### Computed formation energies for a set of crystals that contain zirconium

Here we compare 18 crystals that contain zirconium in terms of their formation energies. The values were computed with PBEsol, using GPAW. The mean atomic mass column needs no calculation, since it is fixed by the formula of each crystal.

```
crystal,structure,formation energy (eV/atom),mean atomic mass (u)
Zr2CN,Fmmm,-1.500,52
Zr10AlGaSn6,P-31m,-0.717,96
Zr3SnO8,Pm-3m,-2.982,43
Zr2AlBiTe2,P-4m2,-0.704,112
ZrHfAl6,I4mm,-0.460,54
CaZrTa2O8,C2,-3.122,52
Sr2ZrSnO6,Amm2,-2.836,48
Zr3TiN4,Pm-3m,-1.899,47
Zr3Hf2Al,R32,-0.132,110
Zr3HfW2N6,P-3m1,-1.127,75
ZrSnO4,I4_1/a,-2.589,46
CaZr2PbO6,P4/mmm,-2.855,53
BaZrIr6Si4,P6/mmm,-0.636,125
ZrOs,CsCl type,-0.522,141
ZrSi,NiAs type,-0.529,60
ZrHf2TiO8,P-42m,-3.423,52
ZrHfSi2,Pmm2,-0.629,81
ZrHfCN,P4/mmm,-1.494,74
```

- There is a general tendency for the mean atomic mass to be higher where the formation energy is higher.
- One exception is ZrHfAl6: its formation energy of -0.460 eV/atom is higher than that of Zr10AlGaSn6 (-0.717 eV/atom), but its mean atomic mass, 54 u, is lower than the 96 u of Zr10AlGaSn6.
- For ZrSnO4 and CaZrTa2O8, the formation energy values are -2.589 eV/atom and -3.122 eV/atom, respectively, so ZrSnO4 has the higher formation energy. Its mean atomic mass of 46 u is nevertheless lower than the 52 u of CaZrTa2O8, which again goes against the tendency.
- The formation energy spans a range from -3.423 eV/atom for ZrHf2TiO8 to -0.132 eV/atom for Zr3Hf2Al.